For 13 point defects in crystals that contain silicon, the change in volume per atom and distance to the site's neighbours given below were obtained from MACE-MPA-0 calculations carried out in MACE 0.3.16.

```
crystal    crystal structure                      defect  change in volume (%)  mean distance to neighbours (Å)
Si4SnC5                 P3m1  Ge-doped, cell of 30 atoms                   1.0                             2.01
SiC              zinc blende  In-doped, cell of 32 atoms                   3.0                             2.14
SiO2                    C2/c  Ga-doped, cell of 36 atoms                   7.3                             1.82
Si3N4                 P6_3/m                     16.7% B                  −4.8                             1.62
CoMoSi          half-Heusler  Pt-doped, cell of 24 atoms                   1.9                             2.55
HfTi3Si8                Amm2  Al-doped, cell of 36 atoms                   0.2                             2.79
Si3Bi2O9              P6_3/m   S-doped, cell of 28 atoms                   3.9                             2.13
Si5Sn                   P3m1  Mg-doped, cell of 24 atoms                   2.6                             2.61
HfPtSi          half-Heusler                    12.5% Co                  −2.0                             2.53
LaRu3Si2              P6/mmm                    8.33% Ga                   0.5                             2.56
Ni3PdSi4                  Pm                    6.25% In                   2.2                             2.63
Si7Ge3Sn2               P3m1                     4.76% P                  −0.1                             2.48
SiGe6C                  P3m1   B-doped, cell of 32 atoms                  −4.1                             2.09
```

With 7.3 %, Ga-doped SiO2 has the largest change in volume per atom of all entries, whereas the change in volume per atom of Si3N4 with 16.7% B, −4.8 %, is the smallest. Neither a rising nor a falling trend of the distance to the site's neighbours with the change in volume per atom can be identified in these data.